Each row gives one of 10 elemental crystals, with the density of states near the Fermi level, Fermi velocity, mean nearest-neighbour distance and elastic constant C11 calculated with LDA in SIESTA 5.4.2.

<table>
<tr><th>crystal</th><th>structure</th><th>DOS within 0.2 eV of the Fermi level (states/eV per atom)</th><th>mean Fermi velocity (×10⁵ m/s)</th><th>mean nearest-neighbour distance (Å)</th><th>C11 (GPa)</th></tr>
<tr><td>Si</td><td>Pm-3m</td><td>0.425</td><td>13.15</td><td>2.5046</td><td>209.67</td></tr>
<tr><td>Mo</td><td>bcc</td><td>0.621</td><td>8.07</td><td>2.6995</td><td>513.17</td></tr>
<tr><td>Tc</td><td>fcc</td><td>1.068</td><td>7.08</td><td>2.7010</td><td>503.24</td></tr>
<tr><td>As</td><td>Pm-3m</td><td>0.416</td><td>16.22</td><td>2.7080</td><td>203.65</td></tr>
<tr><td>Al</td><td>hcp</td><td>0.404</td><td>15.00</td><td>2.8111</td><td>121.40</td></tr>
<tr><td>Ti</td><td>fcc</td><td>1.586</td><td>3.78</td><td>2.8329</td><td>138.29</td></tr>
<tr><td>Ga</td><td>I4/mmm</td><td>0.363</td><td>16.66</td><td>2.8780</td><td>70.97</td></tr>
<tr><td>Mg</td><td>R-3m</td><td>0.376</td><td>10.55</td><td>3.1186</td><td>75.06</td></tr>
<tr><td>Bi</td><td>Pm-3m</td><td>0.533</td><td>17.59</td><td>3.2123</td><td>148.30</td></tr>
<tr><td>In</td><td>I4/mmm</td><td>0.438</td><td>15.40</td><td>3.2524</td><td>53.62</td></tr>
</table>

The highest elastic constant C11 is found for Mo and the lowest for In, with 513.17 GPa and 53.62 GPa. The elastic constant C11 mostly falls as the mean nearest-neighbour distance rises across the table. One exception is Bi. It has a larger mean nearest-neighbour distance than Al, 3.2123 Å against 2.8111 Å, but a higher elastic constant C11, 148.30 GPa against 121.40 GPa. The mean nearest-neighbour distance hardly separates Mo from As (2.6995 Å against 2.7080 Å), while the elastic constant C11 does (513.17 GPa against 203.65 GPa).